We report here the substitution energy, gap between filled and empty levels and maximum atomic spin moment of 6 point defects in crystals that contain strontium, each calculated with PBEsol in Quantum ESPRESSO.

| crystal | crystal structure | defect | substitution energy (eV) | gap between filled and empty levels (eV) | max. spin moment of an atom (μB) |
|---|---|---|---|---|---|
| Sr3V2O8 | R-3m | Ti-doped, cell of 26 atoms | 1.64 | 0.0 | 0.199 |
| SrSnF4 | R-3m | S-doped, cell of 24 atoms | 4.68 | 0.0 | 0.266 |
| SrLaAlO4 | I4mm | Hg-doped, cell of 35 atoms | 10.14 | 0.1 | 0.240 |
| SrF2 | fluorite | O-doped, cell of 24 atoms | 4.58 | 0.0 | 0.841 |
| BaSrTi2O6 | Amm2 | N-doped, cell of 30 atoms | 5.10 | 0.4 | 0.518 |
| SrTiO3 | I4/mcm | C-doped, cell of 40 atoms | 8.75 | 0.8 | 0.870 |

Across the table, substitution energy and gap between filled and empty levels broadly rise together. Exceptions do occur. Hg-doped SrLaAlO4 has a higher substitution energy than N-doped BaSrTi2O6 (10.14 eV against 5.10 eV), yet its gap between filled and empty levels is smaller (0.1 eV against 0.4 eV).